Mean nearest-neighbour distance, formation energy and minimum direct gap of crystals of three elements

The following table gives mean nearest-neighbour distance, formation energy and minimum direct gap for 17 crystals of three elements, as calculated by VASP at the r2SCAN+rVV10 level. Unlike the other columns, mean atomic mass does not come from the calculations but from the formula.

```
crystal      structure  mean nearest-neighbour distance (Å)  formation energy (eV/atom)  mean atomic mass (u)  minimum direct gap (eV)
CePdSn    half-Heusler                               2.8835                      -0.834                 121.8                     0.23
Al3Sb2As          P3m1                               2.5604                      -0.312                  66.6                     0.82
Pb3Te2Se         P-3m1                               3.1673                      -0.550                 159.3                     0.89
Ga2BrN           P-6m2                               2.2714                      -0.284                  58.3                     0.93
HgPbSe2          P-4m2                               2.7519                      -0.257                 141.4                     0.96
TiPt2S6          P-31m                               2.3999                      -0.799                  70.0                     1.03
Mo2Te3S             Cm                               2.5652                      -0.461                 101.1                     1.08
Ge2SeS          Pmn2_1                               2.4844                      -0.262                  64.1                     1.24
WTeSe            P-3m1                               2.6053                      -0.310                 130.1                     1.38
CdSn5O6             Cm                               2.1733                      -1.434                  66.8                     1.47
BiTeCl          P6_3mc                               2.9883                      -0.705                 124.0                     1.51
Ce2HfO6          P-3m1                               2.2341                      -3.821                  61.6                     1.92
LiMgAs    half-Heusler                               2.6624                      -0.887                  35.4                     2.37
SrSnO3          P6_3mc                               2.1592                      -2.282                  50.9                     3.01
CsReO4        I4_1/amd                               1.9591                      -1.989                  63.9                     4.56
ScGaO3            Pnma                               1.9830                      -3.024                  32.5                     5.17
KHF2              R-3m                               1.5110                      -2.438                  19.5                     7.42
```

The data show a general tendency for formation energy to fall as minimum direct gap rises. One exception: minimum direct gap is 1.24 eV for Ge2SeS and 0.23 eV for CePdSn, while formation energy is -0.262 eV/atom for Ge2SeS and -0.834 eV/atom for CePdSn, so the formation energy of Ge2SeS is higher despite its larger minimum direct gap. For the 5 entries that contain oxygen, the mean formation energy is -2.510 eV/atom. It is -0.675 eV/atom for all other entries. Formation energy: maximum -0.257 eV/atom for HgPbSe2, minimum -3.821 eV/atom for Ce2HfO6.